### Crystals of space group I4mm: computed density and minimum optical phonon frequency

For 13 crystals of space group I4mm, the density and minimum optical phonon frequency given here come from MACE-MPA-0 calculations run in MACE.

```
crystal     density (g/cm³)  min. optical phonon at Γ (cm⁻¹)
CoNiRuSi6             5.170                              116
SrLaAlO4              5.845                              110
KNa2AgO2              3.241                               86
Ca4BiAsO              4.274                               67
BaSrRhO4              6.147                               61
La3YCl4O4             5.147                               49
W4Mo3                14.926                               27
KLaMoO4               5.406                              -69
BaZrCuO4              6.030                              -82
LaYMgO4               5.723                              -99
Sn5Te2SeS2            5.599                             -104
Sr3HfTiO7             5.870                             -169
LaMgScO4              5.113                             -216
```

The density and the minimum optical phonon frequency show no clear relation in this table. BaSrRhO4 and BaZrCuO4 have nearly the same density (6.147 g/cm³ and 6.030 g/cm³) but clearly different minimum optical phonon frequencies (61 cm⁻¹ and -82 cm⁻¹). Imaginary phonon frequencies appear in this table with a negative sign. A structure with such frequencies is not stable in this form.